Net spin moment per atom, density and Fermi velocity of crystals that contain europium

For 9 crystals that contain europium, the table gives the net spin moment per atom, density and Fermi velocity as calculated with PBE using VASP.

```json
[
  {"crystal": "EuCuO2", "structure": "R-3m", "net moment per atom (μB)": 1.50, "density (g/cm³)": 6.1, "mean Fermi velocity (×10⁵ m/s)": 0.98},
  {"crystal": "EuSiN2", "structure": "P3m1", "net moment per atom (μB)": 1.73, "density (g/cm³)": 6.1, "mean Fermi velocity (×10⁵ m/s)": 1.26},
  {"crystal": "EuZnTe2", "structure": "R-3m", "net moment per atom (μB)": 1.73, "density (g/cm³)": 6.6, "mean Fermi velocity (×10⁵ m/s)": 1.29},
  {"crystal": "EuZnSe2", "structure": "R-3m", "net moment per atom (μB)": 1.74, "density (g/cm³)": 6.4, "mean Fermi velocity (×10⁵ m/s)": 1.33},
  {"crystal": "EuMnO2", "structure": "R-3m", "net moment per atom (μB)": 2.87, "density (g/cm³)": 7.3, "mean Fermi velocity (×10⁵ m/s)": 1.34},
  {"crystal": "EuZnS2", "structure": "R-3m", "net moment per atom (μB)": 1.75, "density (g/cm³)": 5.6, "mean Fermi velocity (×10⁵ m/s)": 1.37},
  {"crystal": "Eu2AlHg", "structure": "Heusler", "net moment per atom (μB)": 3.47, "density (g/cm³)": 7.8, "mean Fermi velocity (×10⁵ m/s)": 2.05},
  {"crystal": "EuMg", "structure": "CsCl type", "net moment per atom (μB)": 3.58, "density (g/cm³)": 4.6, "mean Fermi velocity (×10⁵ m/s)": 2.31},
  {"crystal": "EuSnSbN", "structure": "P3m1", "net moment per atom (μB)": 1.74, "density (g/cm³)": 6.8, "mean Fermi velocity (×10⁵ m/s)": 3.33}
]
```

EuMg has the largest net spin moment per atom in the table (3.58 μB). The smallest belongs to EuCuO2 (1.50 μB). A higher Fermi velocity mostly goes with a larger net spin moment per atom. Compared with EuMnO2, EuSnSbN has the higher Fermi velocity (3.33 ×10⁵ m/s against 1.34 ×10⁵ m/s) and still the smaller net spin moment per atom (1.74 μB against 2.87 μB). For the 3 crystals that contain zinc, the mean net spin moment per atom comes to 1.74 μB. For the others it comes to 2.48 μB. With almost equal Fermi velocity, 1.33 ×10⁵ m/s for EuZnSe2 and 1.34 ×10⁵ m/s for EuMnO2, the two differ clearly in net spin moment per atom: 1.74 μB against 2.87 μB. With one element replaced by the next in its group, the net spin moment per atom drops each time: EuZnS2 1.75 μB, EuZnSe2 1.74 μB, EuZnTe2 1.73 μB.

PBE tends to give slightly larger volumes than measured. The resulting densities are slightly too low.